# Debye temperature, Young's modulus and density of crystals that contain indium

The table below gives the Debye temperature, Young's modulus and density for 8 crystals that contain indium, all of them calculated with MACE-MPA-0 in MACE.

```
crystal     structure  elastic Debye temperature (K)  Young's modulus (GPa)  density (g/cm³)
GaIn10Sn           C2                          65.46                   6.73             6.93
In3Au2          P-3m1                          96.74                  19.85            10.22
LuVIn            Fmm2                         210.77                  70.93             8.76
AlGa2InSb4       Pmm2                         224.04                  59.40             5.10
Al3InSb4         Pmm2                         235.10                  58.44             4.53
Sc2InCo        P4/mmm                         317.11                  97.52             5.79
AlGaInP3         P3m1                         376.16                  98.78             3.71
Sc4GaInN6          Pm                         653.67                 270.50             5.44
```

- Crystals with a higher Debye temperature tend to have a lower density, although the trend is not strict.
- This does not hold for Sc2InCo and AlGa2InSb4. Although Sc2InCo has the higher Debye temperature (317.11 K against 224.04 K), its density (5.79 g/cm³) is higher than that of AlGa2InSb4 (5.10 g/cm³).
- A further exception is found for Sc4GaInN6 and Al3InSb4: Sc4GaInN6 has the higher Debye temperature (653.67 K against 235.10 K), yet its density of 5.44 g/cm³ is higher than the 4.53 g/cm³ of Al3InSb4.
- Of the crystals in the table, In3Au2 has the highest density, 10.22 g/cm³, and AlGaInP3 has the lowest, 3.71 g/cm³.